**Mean nearest-neighbour distance and maximum zone-centre phonon frequency without LO shift across crystals that contain phosphorus**

I ran PBEsol calculations in the unnamed plane-wave code for 11 crystals that contain phosphorus. The table gives their mean nearest-neighbour distance and maximum zone-centre phonon frequency without LO shift.

| crystal | structure | mean nearest-neighbour distance (Å) | max. phonon at Γ, no LO shift (cm⁻¹) |
|---|---|---|---|
| Al2InP2N | P3m1 | 2.25 | 526 |
| Ag5PS4I2 | Amm2 | 2.37 | 497 |
| AlGa3P4 | P3m1 | 2.36 | 443 |
| Al4SbP3 | R3m | 2.40 | 438 |
| TaNbP2 | P-6 | 2.43 | 415 |
| Al3Sb2P | Imm2 | 2.47 | 410 |
| CdGeBiP | R3m | 2.56 | 386 |
| Ga2AsP | Pm | 2.38 | 361 |
| ZnSnP2 | I-42d | 2.40 | 350 |
| KMgP | P4/nmm | 2.88 | 341 |
| SrPdP | P6_3/mmc | 2.66 | 317 |

The mean nearest-neighbour distance of KMgP is the largest here, 2.88 Å. The mean nearest-neighbour distance of Al2InP2N is the smallest, 2.25 Å. Crystals with a higher maximum zone-centre phonon frequency without LO shift mostly have a smaller mean nearest-neighbour distance. It is a tendency, not a strict rule. TaNbP2 is one case that doesn't fit. Its maximum zone-centre phonon frequency without LO shift of 415 cm⁻¹ is higher than the 361 cm⁻¹ of Ga2AsP. Its mean nearest-neighbour distance of 2.43 Å is larger than the 2.38 Å of Ga2AsP.